Crystals that contain tellurium: band gaps

This table holds calculated band gaps for 9 crystals that contain tellurium. The calculations used HSE06@PBE as implemented in GPAW 26.7.0. The structures used here were first relaxed with PBE. Mean atomic mass is taken from the formula, not from the calculations.

| crystal | structure | band gap (eV) | mean atomic mass (u) |
|---|---|---|---|
| ZnTeO4 | P2/c | 2.3 | 42.83 |
| LiTeH | Pmc2_1 | 2.9 | 45.18 |
| SrCaTeS | R3m | 2.4 | 71.84 |
| Zn2TeS | P-4m2 | 1.7 | 72.60 |
| Mg2HgTe2Se | I-4m2 | 1.4 | 97.23 |
| Rb3NbTe4 | I-42m | 2.4 | 107.46 |
| ZnCd3Te4 | P3m1 | 1.3 | 114.13 |
| K2Hg3Ge2Te8 | C2 | 1.2 | 123.07 |
| LaAuTe2 | R-3m | 1.4 | 147.77 |

K2Hg3Ge2Te8 sits at the bottom in band gap with 1.2 eV. LiTeH sits at the top with 2.9 eV. In most cases, the band gap is smaller where the mean atomic mass is higher.

Rb3NbTe4 runs against this: its mean atomic mass is higher than that of Zn2TeS (107.46 u against 72.60 u), yet its band gap is larger (2.4 eV against 1.7 eV). The mean atomic mass of SrCaTeS and of Zn2TeS is almost equal, 71.84 u against 72.60 u. The band gap is not: 2.4 eV against 1.7 eV.